The mean nearest-neighbour distance, formation energy, Drude plasma energy and lattice parameter c of 7 crystals of space group P3m1 that contain carbon were determined by PBE calculations in GPAW and are presented below.

| crystal | mean nearest-neighbour distance (Å) | formation energy (eV/atom) | Drude plasma energy (eV) | c (Å) |
|---|---|---|---|---|
| CrMoC | 2.0177 | -0.0789 | 5.4 | 4.465 |
| VMoC | 2.0592 | -0.3461 | 5.0 | 4.578 |
| TiCrC | 2.0240 | -0.3851 | 2.7 | 4.589 |
| TaWC | 2.1511 | -0.3755 | 5.6 | 4.781 |
| TiMoC | 2.1189 | -0.4938 | 2.2 | 4.820 |
| TiWC | 2.1220 | -0.4978 | 1.6 | 4.833 |
| HfMoC | 2.1884 | -0.4532 | 2.2 | 5.007 |

The highest Drude plasma energy in the table, 5.6 eV, belongs to TaWC, and the lowest, 1.6 eV, to TiWC. The formation energy generally follows the Drude plasma energy, being higher in crystals whose Drude plasma energy is higher. One departure from the trend concerns TaWC and CrMoC: the Drude plasma energy of TaWC is higher (5.6 eV versus 5.4 eV), yet its formation energy (-0.3755 eV/atom) is lower than that of CrMoC (-0.0789 eV/atom).